# Calculated density, formation energy and mean nearest-neighbour distance of crystals of space group Cmme

Here we consider 12 crystals of space group Cmme and report their density, formation energy and mean nearest-neighbour distance, which were calculated at the PBE level with the unnamed plane-wave code. The mean atomic mass simply reflects the formula of each crystal and is not a calculated result.

```
crystal,density (g/cm³),formation energy (eV/atom),mean nearest-neighbour distance (Å),mean atomic mass (u)
InSn,6.9,0.03,3.2543,116.76
WMo,14.5,0.00,2.7426,139.90
Al4CuAg,4.7,-0.05,2.5960,46.56
Al4CuAu,6.2,-0.17,2.6012,61.41
FeAuSO,8.0,-0.18,2.3460,75.22
CuAgO,6.6,-0.27,1.9362,62.47
FeAuTeO,8.5,-0.30,2.4290,99.10
InAgO,6.4,-0.30,2.1651,79.56
InAuO,8.4,-0.30,2.1562,109.26
InCuO,5.7,-0.47,2.0219,64.79
LiSbSe2,5.0,-0.62,2.8214,71.66
Al2CuIr,9.4,-0.66,2.5634,77.43
```

In terms of density, the table spans from Al4CuAg, at 4.7 g/cm³, up to WMo, at 14.5 g/cm³. In most cases, a crystal with a higher density than another also has a higher mean atomic mass. Among the departures from this tendency is Al2CuIr. Its density of 9.4 g/cm³ exceeds the 6.9 g/cm³ of InSn, whereas its mean atomic mass (77.43 u) is lower than the 116.76 u found for InSn. The atoms of InSn take up more room than those of Al2CuIr, at 27.95 Å³ against 13.63 Å³ per atom. Because density is mean atomic mass over volume per atom, this is why InSn is less dense even though its atoms are heavier. Al4CuAu and LiSbSe2 form one more exception. The density is higher for Al4CuAu (6.2 g/cm³) than for LiSbSe2 (5.0 g/cm³), whereas the mean atomic mass of Al4CuAu is lower, with 61.41 u against 71.66 u for LiSbSe2. Density is the mean atomic mass divided by the volume per atom, so heavier atoms can be offset by a larger volume. This is what happens for LiSbSe2, whose volume per atom is 23.59 Å³, compared with 16.45 Å³ for Al4CuAu, making LiSbSe2 the less dense crystal. A consistent rise in density appears down the group in the series InCuO 5.7 g/cm³, InAgO 6.4 g/cm³, InAuO 8.4 g/cm³.